Table of gap between filled and empty levels and maximum atomic spin moment: point defects in crystals that contain oxygen

For 11 point defects in crystals that contain oxygen, the table shows gap between filled and empty levels and maximum atomic spin moment. These are results of SCAN calculations run in VASP. Relaxation of the structures was done first, with PBE.

| crystal | crystal structure | defect | gap between filled and empty levels (eV) | max. spin moment of an atom (μB) |
|---|---|---|---|---|
| Ta3SbO10 | Pm | 10% N | 1.50 | 0.664 |
| Sc2FeBiO6 | R3 | Fe vacancy, cell of 39 atoms | 0.00 | 3.997 |
| TiWBi2O8 | C2 | 12.5% N | 1.24 | 0.585 |
| SiGeO4 | P2_1 | Ga-doped, cell of 24 atoms | 0.05 | 0.207 |
| Zr3HfO8 | I-42m | Nb-doped, cell of 24 atoms | 0.82 | 0.863 |
| GeO2 | rutile | N-doped, cell of 24 atoms | 1.62 | 0.638 |
| Li2CdGeO4 | C222_1 | Cd vacancy, cell of 31 atoms | 0.00 | 0.498 |
| BPO4 | I-4 | B vacancy, cell of 29 atoms | 0.89 | 0.539 |
| Li2TaSbO6 | R-3 | Ta vacancy, cell of 39 atoms | 0.00 | 0.571 |
| ZnCoO3 | R-3 | Co-on-Zn antisite, cell of 40 atoms | 0.00 | 2.915 |
| GeSnP4O14 | P1 | 25% Si | 0.00 | 0.272 |

No clear pattern links the gap between filled and empty levels to the maximum atomic spin moment among these crystals.